Crystals of space group Amm2 that contain silver, with computed density, mean nearest-neighbour distance and formation energy

For 10 crystals of space group Amm2 that contain silver, the density, mean nearest-neighbour distance and formation energy were calculated with MACE-MPA-0, using MACE 0.3.16, and the results are collected in the following table.

| crystal | density (g/cm³) | mean nearest-neighbour distance (Å) | formation energy (eV/atom) |
|---|---|---|---|
| Ni2Cu3Ag | 9.124 | 2.5383 | 0.1006 |
| Ag8SbAs3 | 8.398 | 2.8028 | 0.0945 |
| In2Cu3Ag | 8.894 | 2.7126 | 0.0644 |
| Ga2CoAg | 7.491 | 2.4851 | 0.0310 |
| Cu3AgAu2Sn2 | 11.133 | 2.7962 | 0.0189 |
| In2Ni2CuAg | 7.992 | 2.5626 | 0.0067 |
| CuAg6Pt7 | 15.168 | 2.7787 | -0.0244 |
| Ga2NiAg | 7.410 | 2.5133 | -0.0645 |
| ScZrAgHg5 | 11.995 | 2.9848 | -0.1397 |
| La2Ag3Pt3 | 11.426 | 2.8868 | -0.5679 |

The mean nearest-neighbour distance ranges from 2.4851 Å for Ga2CoAg to 2.9848 Å for ScZrAgHg5. Crystals with a higher density are generally found to have a larger mean nearest-neighbour distance as well, although the trend is not followed in every case. Exceptions do occur. For Ni2Cu3Ag, a density of 9.124 g/cm³ is found together with a mean nearest-neighbour distance of 2.5383 Å, and for Ag8SbAs3, a density of 8.398 g/cm³ together with a mean nearest-neighbour distance of 2.8028 Å. Thus Ni2Cu3Ag has the higher density, but its mean nearest-neighbour distance is smaller. Another case of this kind is found when CuAg6Pt7 is compared with La2Ag3Pt3. The higher density belongs to CuAg6Pt7 (15.168 g/cm³ versus 11.426 g/cm³), but a mean nearest-neighbour distance of 2.7787 Å is obtained for it, which is smaller than the 2.8868 Å of La2Ag3Pt3.

These calculations say nothing about whether each crystal can be made. Some of the crystals considered exist only on paper.